### Computed distance to the site's neighbours, substitution energy and change in volume per atom of silicon-doped crystals that contain antimony

The following 9 silicon-doped crystals that contain antimony were calculated with PBEsol in VASP. The table gives their distance to the site's neighbours, substitution energy and change in volume per atom.

<table>
<tr><th>crystal</th><th>crystal structure</th><th>defect</th><th>mean distance to neighbours (Å)</th><th>substitution energy (eV)</th><th>change in volume (%)</th></tr>
<tr><td>FeSb</td><td>Cmcm</td><td>Si-doped, cell of 32 atoms</td><td>2.4513</td><td>0.043</td><td>-1.5</td></tr>
<tr><td>GaIn2Sb3</td><td>P3m1</td><td>Si-doped, cell of 24 atoms</td><td>2.6388</td><td>1.052</td><td>-1.6</td></tr>
<tr><td>Ga6SbAs5</td><td>R3</td><td>Si-doped, cell of 24 atoms</td><td>2.4330</td><td>1.358</td><td>0.1</td></tr>
<tr><td>Al4SbAs2P</td><td>Pmm2</td><td>Si-doped, cell of 32 atoms</td><td>2.4209</td><td>2.057</td><td>0.7</td></tr>
<tr><td>GeSb2Te4</td><td>R-3m</td><td>Si-doped, cell of 28 atoms</td><td>2.8912</td><td>0.321</td><td>-1.5</td></tr>
<tr><td>Al2GaInSbAs3</td><td>Pm</td><td>Si-doped, cell of 32 atoms</td><td>2.4572</td><td>0.456</td><td>-2.1</td></tr>
<tr><td>Al2Ga2SbAs3</td><td>C2</td><td>Si-doped, cell of 32 atoms</td><td>2.4224</td><td>1.447</td><td>-0.1</td></tr>
<tr><td>TaCd2SbAs4</td><td>Pmm2</td><td>Si-doped, cell of 32 atoms</td><td>2.5830</td><td>0.522</td><td>-0.8</td></tr>
<tr><td>AlGa2SbAs2</td><td>P3m1</td><td>Si-doped, cell of 24 atoms</td><td>2.4104</td><td>1.329</td><td>-0.6</td></tr>
</table>

Si-doped Al4SbAs2P shows the highest substitution energy in the table (2.057 eV). The lowest substitution energy belongs to Si-doped FeSb (0.043 eV). The change in volume per atom mostly increases along with the substitution energy, with some exceptions. The tendency does not hold for Si-doped Al2GaInSbAs3 and Si-doped FeSb. Although Si-doped Al2GaInSbAs3 has a higher substitution energy (0.456 eV against 0.043 eV), its change in volume per atom is smaller (-2.1 % against -1.5 %). Splitting the table, the 6 crystals that contain arsenic give a mean substitution energy of 1.195 eV and the others a mean of 0.472 eV.

The defects are neutral, and their energies are for atoms exchanged with the pure elements.